The table lists 15 crystals with the Heusler structure together with their maximum zone-centre phonon frequency without LO shift, minimum optical phonon frequency and volume per atom. All values were calculated with PBEsol in Quantum ESPRESSO.

```
crystal,"max. phonon at Γ, no LO shift (cm⁻¹)",min. optical phonon at Γ (cm⁻¹),volume per atom (Å³)
VGaPt2,201.0,50,14.57
Ba2AgSb,94.3,55,34.19
Ca2AgSb,174.8,65,25.62
LiAlAu2,381.3,84,14.90
TiInAg2,181.2,112,17.49
TaPtRu2,136.1,113,14.88
ZrZnAg2,185.9,115,17.17
Ga2IrRu,221.0,143,13.47
LiCu2Si,452.7,145,11.38
Co2RuSi,270.7,174,11.57
VInFe2,269.9,175,12.70
Al2NiRu,346.9,209,12.44
VGaFe2,307.1,217,11.22
LiAl2Ni,485.2,221,12.38
VAlFe2,391.0,237,11.20
```

The volume per atom ranges from 11.20 Å³ for VAlFe2 to 34.19 Å³ for Ba2AgSb. So Ba2AgSb has the largest value, and VAlFe2 has the smallest. The volume per atom and the minimum optical phonon frequency are roughly opposed here. A larger volume per atom generally comes with a lower minimum optical phonon frequency. An example against the trend is TiInAg2 compared with VGaPt2. With 17.49 Å³ against 14.57 Å³, TiInAg2 has the larger volume per atom. Its minimum optical phonon frequency, however, is higher: 112 cm⁻¹ against 50 cm⁻¹. We find the same kind of exception for Al2NiRu and LiCu2Si. Here Al2NiRu has the larger volume per atom, 12.44 Å³ compared with 11.38 Å³. Its minimum optical phonon frequency should then follow the tendency. Instead, the minimum optical phonon frequency of Al2NiRu is higher, at 209 cm⁻¹ compared with 145 cm⁻¹ for LiCu2Si. Split the table into two groups. The 4 crystals that contain silver have a mean volume per atom of 23.62 Å³. The others have a mean of 12.79 Å³. Take VAlFe2 11.20 Å³, VGaFe2 11.22 Å³, VInFe2 12.70 Å³. From one member to the next, a single element is replaced by the one below it in its group. Each step increases the volume per atom. For LiCu2Si and VAlFe2, the volume per atom is almost the same, at 11.38 Å³ and 11.20 Å³. The minimum optical phonon frequency is clearly different. It is 145 cm⁻¹ for LiCu2Si and 237 cm⁻¹ for VAlFe2.